# Table of crystals that contain niobium with elastic constant C44, elastic constant C11, Debye temperature and Poisson's ratio

For 6 crystals that contain niobium I calculated the elastic constant C44, elastic constant C11, Debye temperature and Poisson's ratio with PBEsol, using Quantum ESPRESSO, and collected the results in the table below.

| crystal | structure | C44 (GPa) | C11 (GPa) | elastic Debye temperature (K) | Poisson's ratio |
|---|---|---|---|---|---|
| NbMoSi | P3m1 | 64 | 242 | 330.1 | 0.38 |
| NbPd3 | I4/mmm | 124 | 309 | 391.9 | 0.32 |
| BaNb2PbO6 | Fm-3m | 44 | 350 | 411.5 | 0.34 |
| NbMoN | P3m1 | 94 | 379 | 476.2 | 0.33 |
| NbCo3 | Cu3Au type | 186 | 412 | 579.2 | 0.26 |
| TaNbC2 | P-3m1 | 142 | 525 | 587.0 | 0.26 |

As a rough rule, crystals with a higher elastic constant C44 here tend to have a lower Poisson's ratio, though not in every case. For NbMoSi and BaNb2PbO6, the elastic constant C44 is 64 GPa and 44 GPa, and the Poisson's ratio is 0.38 and 0.34. Here the crystal with the higher elastic constant C44 has the higher Poisson's ratio, against the tendency.